Calculated c-axis thermal expansion coefficient at 300 K, basal-plane lattice thermal conductivity at 300 K and elastic constant C44 for crystals of space group R-3m

Here you will find 16 crystals of space group R-3m, each with its c-axis thermal expansion coefficient at 300 K, basal-plane lattice thermal conductivity at 300 K and elastic constant C44 as calculated in UPET 0.3.1 at the PET-OMAD-S level.

```json
[
  {"crystal": "YTlSe2", "c-axis thermal expansion coefficient at 300 K (×10⁻⁶/K)": 51, "basal-plane lattice thermal conductivity at 300 K (W/(m K))": 1.31, "C44 (GPa)": 26.15},
  {"crystal": "Ca2AsI", "c-axis thermal expansion coefficient at 300 K (×10⁻⁶/K)": 40, "basal-plane lattice thermal conductivity at 300 K (W/(m K))": 2.07, "C44 (GPa)": 17.04},
  {"crystal": "RbBiS2", "c-axis thermal expansion coefficient at 300 K (×10⁻⁶/K)": 33, "basal-plane lattice thermal conductivity at 300 K (W/(m K))": 2.08, "C44 (GPa)": 26.10},
  {"crystal": "NaTlO2", "c-axis thermal expansion coefficient at 300 K (×10⁻⁶/K)": 33, "basal-plane lattice thermal conductivity at 300 K (W/(m K))": 5.22, "C44 (GPa)": 31.02},
  {"crystal": "NaInS2", "c-axis thermal expansion coefficient at 300 K (×10⁻⁶/K)": 26, "basal-plane lattice thermal conductivity at 300 K (W/(m K))": 3.05, "C44 (GPa)": 26.83},
  {"crystal": "RbYS2", "c-axis thermal expansion coefficient at 300 K (×10⁻⁶/K)": 23, "basal-plane lattice thermal conductivity at 300 K (W/(m K))": 4.67, "C44 (GPa)": 26.79},
  {"crystal": "RbScS2", "c-axis thermal expansion coefficient at 300 K (×10⁻⁶/K)": 21, "basal-plane lattice thermal conductivity at 300 K (W/(m K))": 4.73, "C44 (GPa)": 32.77},
  {"crystal": "KBiS2", "c-axis thermal expansion coefficient at 300 K (×10⁻⁶/K)": 20, "basal-plane lattice thermal conductivity at 300 K (W/(m K))": 2.40, "C44 (GPa)": 26.14},
  {"crystal": "RbLuSe2", "c-axis thermal expansion coefficient at 300 K (×10⁻⁶/K)": 18, "basal-plane lattice thermal conductivity at 300 K (W/(m K))": 3.23, "C44 (GPa)": 29.39},
  {"crystal": "LiAlO2", "c-axis thermal expansion coefficient at 300 K (×10⁻⁶/K)": 13, "basal-plane lattice thermal conductivity at 300 K (W/(m K))": 25.54, "C44 (GPa)": 50.53},
  {"crystal": "RbLuS2", "c-axis thermal expansion coefficient at 300 K (×10⁻⁶/K)": 12, "basal-plane lattice thermal conductivity at 300 K (W/(m K))": 3.14, "C44 (GPa)": 27.48},
  {"crystal": "K4BeP2", "c-axis thermal expansion coefficient at 300 K (×10⁻⁶/K)": 11, "basal-plane lattice thermal conductivity at 300 K (W/(m K))": 1.07, "C44 (GPa)": 2.37},
  {"crystal": "YSc2InN4", "c-axis thermal expansion coefficient at 300 K (×10⁻⁶/K)": 10, "basal-plane lattice thermal conductivity at 300 K (W/(m K))": 10.58, "C44 (GPa)": 100.60},
  {"crystal": "K4HgP2", "c-axis thermal expansion coefficient at 300 K (×10⁻⁶/K)": 8, "basal-plane lattice thermal conductivity at 300 K (W/(m K))": 0.90, "C44 (GPa)": 5.15},
  {"crystal": "ScGaN2", "c-axis thermal expansion coefficient at 300 K (×10⁻⁶/K)": 7, "basal-plane lattice thermal conductivity at 300 K (W/(m K))": 11.58, "C44 (GPa)": 77.65},
  {"crystal": "Al4C3", "c-axis thermal expansion coefficient at 300 K (×10⁻⁶/K)": 6, "basal-plane lattice thermal conductivity at 300 K (W/(m K))": 23.64, "C44 (GPa)": 104.21}
]
```

In general, where the basal-plane lattice thermal conductivity at 300 K is higher, the elastic constant C44 is higher too, with some exceptions. RbBiS2 does not fit this tendency. Its basal-plane lattice thermal conductivity at 300 K is higher than that of YTlSe2 (2.08 W/(m K) against 1.31 W/(m K)), yet its elastic constant C44 is lower (26.10 GPa against 26.15 GPa). The basal-plane lattice thermal conductivity at 300 K ranges from 0.90 W/(m K) for K4HgP2 up to 25.54 W/(m K) for LiAlO2.